For 15 crystals that contain aluminium we tabulate the formation energies. These are computed results, obtained with PBE using VASP. The mean atomic mass in the table is not a calculated result. It follows directly from the chemical formula. Some of these crystals exist only on paper, and calculations of this kind do not show whether all of them can be made.

| crystal | formation energy (eV/atom) | mean atomic mass (u) |
|---|---|---|
| Al3BN4 (Pm) | -1.155 | 18 |
| ScMn4Al8 (I4/mmm) | -0.337 | 37 |
| Ti2Al3Ni (P6_3/mmc) | -0.476 | 39 |
| AlGa5P6 (Cm) | -0.456 | 47 |
| AlGaIn2N4 (Ama2) | -0.363 | 48 |
| SrAl2Ga2 (I4/mmm) | -0.370 | 56 |
| Al2RhRu (P4/mmm) | -0.887 | 64 |
| Y2AlCo2As (P4mm) | -0.641 | 66 |
| AlGa3SbAs3 (P3m1) | -0.291 | 73 |
| LaDy3Al6Co2 (P6_3/mmc) | -0.408 | 76 |
| La5Al2Fe3 (I2_13) | -0.104 | 92 |
| CaAlGaTe4 (I222) | -0.711 | 92 |
| La2Al4Ag3Au3 (Amm2) | -0.531 | 108 |
| AlInCu2Au2 (P-6m2) | -0.077 | 110 |
| TiAlIr2 (P4/mmm) | -0.912 | 115 |

The mean atomic mass and the formation energy show no obvious connection across these crystals. With mean atomic masses of 108 u and 110 u, La2Al4Ag3Au3 and AlInCu2Au2 are close in this respect, yet the formation energy is -0.531 eV/atom for the one and -0.077 eV/atom for the other.